# The estimated Vickers hardness, band gap and volume per atom of crystals that contain arsenic

The following table holds results for 12 crystals that contain arsenic, namely their estimated Vickers hardness, band gap and volume per atom. These were computed with PBEsol in the unnamed code. Whether each of these crystals can be made is not something these calculations show, and some exist only on paper.

```
crystal            estimated Vickers hardness (GPa)  band gap (eV)  volume per atom (Å³)
B4AsP3 (Cm)                                    23.3            0.9                  12.0
Ga5AsP3N (Imm2)                                 8.2            0.5                  18.5
Ga3AsP2 (Imm2)                                  7.5            1.3                  20.9
Ga4In2As3P3 (P1)                                6.1            0.6                  23.0
Al4SbAsP2 (Pmm2)                                5.9            0.5                  23.0
Al6Sb3AsP2 (Pmm2)                               5.2            0.8                  24.9
Al3In3SbAs4P (Cm)                               4.7            0.6                  25.8
Al4In2Sb4AsP (Cm)                               4.0            0.0                  28.2
In6As5P (P3m1)                                  4.0            0.0                  27.7
In4SbAsP2 (Cm)                                  4.0            0.0                  28.2
In5SbAs4 (Imm2)                                 3.8            0.0                  29.4
In4SbAs2P (P3m1)                                3.6            0.0                  29.0
```

The highest estimated Vickers hardness in the table belongs to B4AsP3 (23.3 GPa), and the lowest to In4SbAs2P (3.6 GPa). The estimated Vickers hardness mostly runs against the volume per atom, so that a larger volume per atom tends to come with a lower estimated Vickers hardness. This does not hold for In5SbAs4 and In4SbAs2P. Although In5SbAs4 has the larger volume per atom of the two (29.4 Å³ against 29.0 Å³), its estimated Vickers hardness is higher, at 3.8 GPa against 3.6 GPa. Among the crystals, 7 contain indium. Their mean estimated Vickers hardness is 4.3 GPa, compared with 10.0 GPa for the remaining ones.